Calculations with PET-OMat-S in UPET were carried out for 15 point defects in crystals that contain carbon. The table gives the resulting defect formation energy and outward shift of the neighbours.

```json
[
  {"crystal": "TaC", "crystal structure": "P6_3mc", "defect": "C vacancy (site 2 of 2), cell of 31 atoms", "defect formation energy (eV)": 0.9, "mean outward shift of neighbours (Å)": -0.17},
  {"crystal": "Zr2HfCN2", "crystal structure": "P-3m1", "defect": "N-on-C antisite, cell of 24 atoms", "defect formation energy (eV)": -1.6, "mean outward shift of neighbours (Å)": 0.01},
  {"crystal": "Nb2VCN2", "crystal structure": "I4/mmm", "defect": "Nb vacancy, cell of 29 atoms", "defect formation energy (eV)": 1.6, "mean outward shift of neighbours (Å)": 0.01},
  {"crystal": "Ta2Nb2CN3", "crystal structure": "P3m1", "defect": "Ta vacancy (next to 3 C and 3 N), cell of 31 atoms", "defect formation energy (eV)": 4.6, "mean outward shift of neighbours (Å)": 0.10},
  {"crystal": "ZrHf3CN3", "crystal structure": "R3m", "defect": "Zr-on-Hf antisite (site 3 of 3), cell of 32 atoms", "defect formation energy (eV)": 0.1, "mean outward shift of neighbours (Å)": 0.02},
  {"crystal": "La2CCl", "crystal structure": "R-3m", "defect": "Cl vacancy, cell of 27 atoms", "defect formation energy (eV)": 4.3, "mean outward shift of neighbours (Å)": -0.01},
  {"crystal": "Si5SnC6", "crystal structure": "Cm", "defect": "Si vacancy (site 1 of 5), cell of 23 atoms", "defect formation energy (eV)": 6.3, "mean outward shift of neighbours (Å)": 0.44},
  {"crystal": "ZrWBC", "crystal structure": "R3m", "defect": "W-on-Zr antisite, cell of 28 atoms", "defect formation energy (eV)": 2.0, "mean outward shift of neighbours (Å)": -0.06},
  {"crystal": "SiSnC2", "crystal structure": "P3m1", "defect": "Si vacancy (site 1 of 3), cell of 35 atoms", "defect formation energy (eV)": 6.5, "mean outward shift of neighbours (Å)": 0.32},
  {"crystal": "SnC", "crystal structure": "P6_3mc", "defect": "Sn vacancy (site 1 of 2), cell of 31 atoms", "defect formation energy (eV)": 7.4, "mean outward shift of neighbours (Å)": 0.17},
  {"crystal": "ZrWC", "crystal structure": "P3m1", "defect": "W vacancy, cell of 26 atoms", "defect formation energy (eV)": 3.5, "mean outward shift of neighbours (Å)": 0.09},
  {"crystal": "SiGe3C4", "crystal structure": "Cm", "defect": "C vacancy (site 4 of 4), cell of 31 atoms", "defect formation energy (eV)": 2.2, "mean outward shift of neighbours (Å)": 0.02},
  {"crystal": "Hf4CN3", "crystal structure": "Pm-3m", "defect": "N-on-C antisite, cell of 32 atoms", "defect formation energy (eV)": -1.4, "mean outward shift of neighbours (Å)": 0.03},
  {"crystal": "Hf3TiNbC5", "crystal structure": "R3m", "defect": "Hf vacancy (site 3 of 3), cell of 29 atoms", "defect formation energy (eV)": 8.6, "mean outward shift of neighbours (Å)": 0.12},
  {"crystal": "Si7SnC8", "crystal structure": "Cm", "defect": "Si vacancy (site 1 of 7), cell of 31 atoms", "defect formation energy (eV)": 7.5, "mean outward shift of neighbours (Å)": 0.15}
]
```

The defect formation energy ranges from −1.6 eV for the N-on-C antisite in Zr2HfCN2 to 8.6 eV for the Hf vacancy in Hf3TiNbC5. In most cases, a crystal with a higher defect formation energy also has a larger outward shift of the neighbours. Comparing the Cl vacancy in La2CCl with the N-on-C antisite in Hf4CN3 gives a counterexample. The defect formation energy is higher for the Cl vacancy in La2CCl (4.3 eV against −1.4 eV), while the outward shift of the neighbours is smaller (−0.01 Å against 0.03 Å). The defect energies are for neutral defects, with atoms exchanged against the pure elements.